Computed density, bulk modulus and band gap of crystals that contain gallium

The table lists density, bulk modulus and band gap for 8 crystals that contain gallium, calculated at the r2SCAN level with VASP.

| crystal | structure | density (g/cm³) | bulk modulus (GPa) | band gap (eV) |
|---|---|---|---|---|
| GaIn3Sb4 | Amm2 | 5.6 | 45.3 | 0.0 |
| Ga4Sb3P | Pmm2 | 5.3 | 59.8 | 0.3 |
| GaInAg2S4 | I-42m | 4.8 | 64.5 | 0.9 |
| Ga3SbAsP | Imm2 | 5.1 | 68.4 | 0.7 |
| GaIn3As4 | Pm-3m | 6.7 | 74.7 | 0.0 |
| Ga2AsP | Pmn2_1 | 4.8 | 81.0 | 1.6 |
| Al4GaCo5 | P4/mmm | 7.0 | 200.2 | 0.0 |
| GaRu | CsCl type | 10.5 | 227.4 | 0.0 |

The mean band gap is 0.9 eV for the 3 crystals that contain phosphorus and 0.2 eV for all others. The density tends to run against the band gap: a larger band gap usually comes with a lower density.